For 13 crystals of space group R-3m that contain oxygen, PBE calculations in Quantum ESPRESSO yield the band gap, minimum optical phonon frequency and mean nearest-neighbour distance shown in the table.

| crystal | band gap (eV) | min. optical phonon at Γ (cm⁻¹) | mean nearest-neighbour distance (Å) |
|---|---|---|---|
| Ba2TeO | 1.060 | 17 | 3.057 |
| Sr2TeO | 1.099 | 84 | 2.881 |
| Sr2SeO | 2.009 | 91 | 2.801 |
| RbBiO2 | 0.861 | −76 | 2.581 |
| KBiO2 | 0.954 | −67 | 2.542 |
| Hf2CO | 0.000 | 133 | 2.278 |
| Nb2CO | 0.000 | 185 | 2.209 |
| LaAgO2 | 2.896 | 82 | 2.157 |
| CoAgO2 | 0.000 | −50 | 2.111 |
| LiGaO2 | 3.778 | 187 | 2.060 |
| LiCoO2 | 1.109 | 220 | 1.977 |
| Ti2O3 | 0.605 | 45 | 1.819 |
| BaMgC2O6 | 4.108 | −84 | 1.541 |

The mean nearest-neighbour distance ranges from 1.541 Å for BaMgC2O6 up to 3.057 Å for Ba2TeO. The table shows no clear relation between the mean nearest-neighbour distance and the band gap.

Read negative entries in this phonon table as imaginary frequencies. Where one appears, the structure does not hold as a stable form.